## Calculated maximum atomic spin moment, maximum shift of a host atom and defect formation energy for oxygen interstitials

The following maximum atomic spin moment, maximum shift of a host atom and defect formation energy values were obtained from unnamed-code calculations with PBE. The set comprised 7 oxygen interstitials.

| crystal | crystal structure | defect | max. spin moment of an atom (μB) | max. shift of a host atom (Å) | defect formation energy (eV) |
|---|---|---|---|---|---|
| SrTiO3 | cubic perovskite | O interstitial, cell of 41 atoms | 1.1 | 0.309 | 3.865 |
| TiVP4O14 | P1 | O interstitial, cell of 41 atoms | 0.8 | 0.851 | 2.019 |
| In2CuO4 | spinel | O interstitial, cell of 29 atoms | 0.6 | 0.367 | 1.423 |
| Fe | I4/mmm | O interstitial, cell of 33 atoms | 1.7 | 0.145 | -0.089 |
| MnIn2FeO6 | P-6m2 | O interstitial, cell of 31 atoms | 3.1 | 0.304 | -0.381 |
| Fe3Ni2 | C2/m | O interstitial, cell of 31 atoms | 2.7 | 0.159 | -0.548 |
| CsFeS2 | Immm | O interstitial, cell of 33 atoms | 2.7 | 0.232 | -0.919 |

The O interstitial in MnIn2FeO6 came out with the largest maximum atomic spin moment, 3.1 μB. At the other end, the O interstitial in In2CuO4 gave 0.6 μB. As a rule, where the maximum atomic spin moment was larger, the defect formation energy was lower. Against the tendency, the O interstitial in SrTiO3 shows a larger maximum atomic spin moment than the O interstitial in In2CuO4 (1.1 μB vs. 0.6 μB), while its defect formation energy is higher (3.865 eV vs. 1.423 eV).

Only neutral defects were considered. The energies given assumed that atoms were exchanged with the pure elements.